**Data set of crystals that contain niobium: volume per atom, density and formation energy**

The volume per atom, density and formation energy listed here for 7 crystals that contain niobium are calculated values. We obtained them with PBEsol in GPAW 26.7.0. The column with the mean atomic mass was not calculated. It is simply worked out from the chemical formula.

<table>
<tr><th>crystal</th><th>structure</th><th>volume per atom (Å³)</th><th>mean atomic mass (u)</th><th>density (g/cm³)</th><th>formation energy (eV/atom)</th></tr>
<tr><td>NbN</td><td>NiAs type</td><td>10.4</td><td>53.46</td><td>8.6</td><td>-1.35</td></tr>
<tr><td>Ti4TaNbRu6</td><td>Amm2</td><td>14.6</td><td>89.31</td><td>10.2</td><td>-0.58</td></tr>
<tr><td>TiNbSi2Ge2</td><td>F222</td><td>14.9</td><td>57.03</td><td>6.4</td><td>-0.56</td></tr>
<tr><td>NbSi2</td><td>fluorite</td><td>17.9</td><td>49.69</td><td>4.6</td><td>0.32</td></tr>
<tr><td>Li2TaNbS6</td><td>R3</td><td>19.0</td><td>48.01</td><td>4.2</td><td>-1.06</td></tr>
<tr><td>ScHf2Nb</td><td>Pmm2</td><td>20.8</td><td>123.71</td><td>9.9</td><td>0.10</td></tr>
<tr><td>NbSn3Se2S6</td><td>Cm</td><td>23.6</td><td>66.61</td><td>4.7</td><td>-0.52</td></tr>
</table>

- As a rule, the mean atomic mass is higher where the density is higher. This is a tendency, not a strict law.
- Compare NbN with NbSn3Se2S6. Although NbN has the higher density (8.6 g/cm³, against 4.7 g/cm³), its mean atomic mass of 53.46 u is lower than the 66.61 u of NbSn3Se2S6.
- Although its atoms are heavier, NbSn3Se2S6 is the less dense of the two. This is because the volume per atom of NbSn3Se2S6 is 23.6 Å³, compared with 10.4 Å³ for NbN.
- Of the crystals listed, Ti4TaNbRu6 has the highest density (10.2 g/cm³) and Li2TaNbS6 the lowest (4.2 g/cm³).

Calculations of this kind do not tell us whether all of these crystals can actually be made. Some of them exist only on paper.